Calculated with PET-OMat-S in UPET: density, bulk modulus and Young's modulus of 8 crystals of space group Pm-3m. No calculation went into the mean atomic mass. It is taken from the formula.

```
crystal   density (g/cm³)  bulk modulus (GPa)  mean atomic mass (u)  Young's modulus (GPa)
TaNb3C4               9.3              291.44                  63.5                    404
Fe14CoPd              8.3              152.37                  59.2                    198
Re3SnC               15.9              275.80                 137.9                    186
TiCo3C                7.4              219.02                  47.3                    180
Ti3CoSi8              3.6              104.60                  35.6                     97
Li8TeS3               2.2               33.21                  23.3                     62
Pb4Te3S               7.7               42.84                 155.5                     53
SiBi7                 9.3               43.66                 186.4                     38
```

Bulk modulus and Young's modulus tend to rise together. A higher bulk modulus usually comes with a higher Young's modulus. The tendency does not always hold. For SiBi7, the bulk modulus is higher than for Li8TeS3 (43.66 GPa against 33.21 GPa), and still its Young's modulus is lower (38 GPa against 62 GPa). The bulk modulus ranges from 33.21 GPa for Li8TeS3 to 291.44 GPa for TaNb3C4. Mean bulk modulus: 262.09 GPa for the 3 crystals that contain carbon, 75.34 GPa for the others.